Calculated band gap on the k-point mesh and net spin moment per atom of crystals that contain manganese

Listed here are band gap on the k-point mesh and net spin moment per atom for 8 crystals that contain manganese. The values were obtained from calculations with r2SCAN in VASP. The geometries used here were obtained from an earlier relaxation with PBE+U. Zero stands for any gap under 0.1 eV. No calculation is involved in the mean atomic mass, which is fixed by the formula.

```
crystal               gap on the k-point mesh (eV)  mean atomic mass (u)  net moment per atom (μB)
NaLiMn2O4 (Imma)                               0.0                    25                       1.0
Mn3Zn2InO8 (R-3m)                              0.0                    38                       0.9
NaMn2SbO6 (P4mm)                               0.0                    35                       0.6
Li2MnAgO3 (P4_2/mnm)                           0.0                    32                       0.5
Ca3Nb2MnO9 (P-3m1)                             1.1                    34                       0.3
Mn4CrB3O10 (Cm)                                1.2                    26                       0.2
Mn3TlF7 (Imma)                                 2.1                    46                       0.0
MgMn3NiO8 (R-3m)                               2.0                    29                       0.0
```

Where the band gap on the k-point mesh is larger, the net spin moment per atom is usually smaller.